## Table of maximum atomic spin moment and surface energy for films that contain oxygen

This table collects calculated values of maximum atomic spin moment and surface energy for 12 films that contain oxygen. The calculations used PBEsol as implemented in the unnamed code.

```
crystal           crystal structure    film  max. spin moment of an atom (μB)  surface energy (J/m²)
MgVO3(110)                     Cmcm  18.6 Å                               0.8                   1.19
Gd2O3(0001)                   P-3m1   5.8 Å                               6.8                   0.87
NbVO4(010)                   P2_1/c   7.1 Å                               1.2                   1.05
TiNiO3(0001)                    R-3   9.0 Å                               1.4                   1.32
Sr2VO4(001)                  I4/mmm  12.6 Å                               0.5                   0.68
Sr2NbRuO6(100)                 I4/m   8.4 Å                               0.6                   1.41
Sr2FeCuSO3(100)              P4/nmm   5.8 Å                               3.4                   0.91
GdGaO3(001)                    C2/m   5.8 Å                               6.7                   1.41
La2Co2Se2O3(100)             I4/mmm   4.0 Å                               2.0                   0.73
Nb2VWO8(010)                   Cmm2   3.4 Å                               1.8                   1.11
Li2VAlO4(100)                  Pmmn   4.0 Å                               1.4                   0.67
Co2As2O7(110)                  C2/m   5.0 Å                               2.4                   0.62
```

A mean surface energy of 1.19 J/m² holds for the 3 crystals that contain niobium. The rest have a mean of 0.93 J/m². The surface energy and the maximum atomic spin moment show no clear relation in this table.